## Longitudinal speed of sound and lattice parameter a for a set of crystals with the rock-salt structure

Listed below are 15 crystals with the rock-salt structure with their longitudinal speed of sound and lattice parameter a. These are calculated values, obtained with PET-OMat-S in UPET 0.3.1. The column for mean atomic mass requires no calculation, since it follows from the formula.

| crystal | mean atomic mass (u) | longitudinal speed of sound (km/s) | a (Å) |
|---|---|---|---|
| NbN | 53 | 6.7 | 4.4551 |
| HfN | 96 | 5.6 | 4.5339 |
| HfB | 95 | 4.8 | 4.8271 |
| NaH | 12 | 6.0 | 4.8310 |
| BeSe | 44 | 5.2 | 4.9218 |
| TaP | 106 | 5.0 | 5.0574 |
| AlP | 29 | 7.5 | 5.0625 |
| ScSe | 62 | 4.9 | 5.4816 |
| CdS | 72 | 4.4 | 5.5043 |
| SnP | 75 | 4.6 | 5.5977 |
| SnAs | 97 | 4.2 | 5.7966 |
| MgTe | 76 | 4.3 | 5.9722 |
| PbS | 120 | 3.4 | 6.0034 |
| SnSb | 120 | 3.5 | 6.1794 |
| SnBi | 164 | 2.8 | 6.3549 |

The longitudinal speed of sound is highest for AlP and lowest for SnBi, at 7.5 km/s and 2.8 km/s. The lattice parameter a and the longitudinal speed of sound tend to move in opposite directions: crystals with a larger lattice parameter a mostly show a lower longitudinal speed of sound.

An exception can be seen in AlP, whose lattice parameter a (5.0625 Å) is larger than that of HfB (4.8271 Å), while its longitudinal speed of sound (7.5 km/s) is higher than that of HfB (4.8 km/s). The 4 crystals that contain tin have a mean longitudinal speed of sound of 3.8 km/s, the others one of 5.3 km/s.